For 7 crystals that contain gold, the table shows the formation energy and mean nearest-neighbour distance. These were obtained from PET-OMat-S calculations in UPET 0.3.1.

\begin{tabular}{lrrr}
\hline
crystal & structure & formation energy (eV/atom) & mean nearest-neighbour distance (Å) \\
\hline
TlAuPd2 & P4\_2/mmc & -0.147 & 2.848 \\
AgAu4PdSn2 & R3m & -0.125 & 2.862 \\
In2CuAu & P-3m1 & -0.124 & 2.698 \\
Co3Au & Cu3Au type & 0.153 & 2.616 \\
CdAuGe8 & Cmmm & 0.165 & 2.593 \\
AuPt & P4/mmm & 0.007 & 2.821 \\
ThAu2 & P6/mmm & -0.744 & 2.947 \\
\hline
\end{tabular}

Crystals with a larger mean nearest-neighbour distance mostly have a lower formation energy. There are exceptions. AgAu4PdSn2 and TlAuPd2 go against this tendency. The mean nearest-neighbour distance of AgAu4PdSn2 is larger, 2.862 Å against 2.848 Å. Yet its formation energy is higher, -0.125 eV/atom against -0.147 eV/atom. The formation energy of CdAuGe8 is 0.165 eV/atom, the highest in the table. The formation energy of ThAu2 is -0.744 eV/atom, the lowest.